## Birefringence and Poisson's ratio of crystals that contain germanium

For 13 crystals that contain germanium, we compute the birefringence and Poisson's ratio with PBE, using VASP 6.6.1, and collect the results in the table below.

| crystal | birefringence, extraordinary less ordinary index | Poisson's ratio |
|---|---|---|
| HfGeO4 (P-42_1m) | 0.1235 | 0.27 |
| MgGeO3 (R32) | 0.0428 | 0.26 |
| Si5GeSnC5 (R3) | 0.0412 | 0.19 |
| GeO2 (P3_221) | 0.0310 | 0.22 |
| Mg2GeSnO6 (R3) | 0.0193 | 0.26 |
| Si3Ge3N8 (R3) | 0.0121 | 0.26 |
| ZrGeO4 (P4/nbm) | 0.0062 | 0.35 |
| CsRbGeF6 (F-43m) | 0.0000 | 0.32 |
| TiPtGe (half-Heusler) | 0.0000 | 0.33 |
| GeC (zinc blende) | 0.0000 | 0.17 |
| SiGe3C4 (P-43m) | 0.0000 | 0.17 |
| GeO2 (P4_12_12) | -0.0088 | 0.03 |
| MgGeO3 (R-3) | -0.0973 | 0.26 |

ZrGeO4 has the highest Poisson's ratio in the table (0.35), and GeO2 (P4_12_12) has the lowest Poisson's ratio (0.03). We find no clear connection between the Poisson's ratio and the birefringence of these crystals. Taking the 3 crystals that contain carbon as one group, we obtain a mean Poisson's ratio of 0.18. The other crystals give 0.26.